Calculations with PBE in VASP gave the change in volume per atom, maximum gap near the Fermi level and distance to the site's neighbours of the 13 point defects in crystals that contain magnesium listed here.

<table>
<tr><th>crystal</th><th>crystal structure</th><th>defect</th><th>change in volume (%)</th><th>max. gap near the Fermi level (eV)</th><th>mean distance to neighbours (Å)</th></tr>
<tr><td>Mg7ZnO8</td><td>P2/m</td><td>12.5% Cl</td><td>19.14</td><td>0.700</td><td>2.71</td></tr>
<tr><td>SrMg2N2</td><td>P-3m1</td><td>S-doped, cell of 30 atoms</td><td>4.20</td><td>1.600</td><td>2.51</td></tr>
<tr><td>Mg2ZnCdO4</td><td>P4mm</td><td>Au-doped, cell of 32 atoms</td><td>3.47</td><td>0.326</td><td>2.35</td></tr>
<tr><td>MgCd3S4</td><td>Amm2</td><td>16.7% In</td><td>2.28</td><td>1.158</td><td>2.60</td></tr>
<tr><td>Mg4Si3SnN8</td><td>C2</td><td>Ga-doped, cell of 32 atoms</td><td>2.12</td><td>2.492</td><td>1.98</td></tr>
<tr><td>MgZnAl4O8</td><td>F-43m</td><td>Si-doped, cell of 28 atoms</td><td>1.36</td><td>3.881</td><td>1.84</td></tr>
<tr><td>MgZn2CdS4</td><td>R3m</td><td>25% P</td><td>0.77</td><td>0.718</td><td>2.48</td></tr>
<tr><td>MgCdTeS</td><td>P3m1</td><td>11.1% Ag, +1% biaxial strain in the (0001) plane</td><td>0.37</td><td>0.785</td><td>2.71</td></tr>
<tr><td>Mg5Zn2O7</td><td>C2/m</td><td>10% Cu</td><td>0.35</td><td>1.394</td><td>2.17</td></tr>
<tr><td>MgCdO2</td><td>P3m1</td><td>Ga-doped, cell of 36 atoms</td><td>0.25</td><td>0.595</td><td>1.93</td></tr>
<tr><td>MgZn5O6</td><td>Cm</td><td>Cu-doped, cell of 24 atoms</td><td>-0.15</td><td>0.367</td><td>2.01</td></tr>
<tr><td>MgTe</td><td>wurtzite</td><td>5.56% P, −0.75% biaxial strain in the (0001) plane</td><td>-0.99</td><td>2.329</td><td>2.51</td></tr>
<tr><td>Mg2BeCd2Te5</td><td>R3m</td><td>20% As</td><td>-4.82</td><td>0.819</td><td>2.69</td></tr>
</table>

Sorting the crystals by distance to the site's neighbours left their values of maximum gap near the Fermi level without any clear pattern. The maximum gap near the Fermi level ranged from 0.326 eV for Au-doped Mg2ZnCdO4 to 3.881 eV for Si-doped MgZnAl4O8.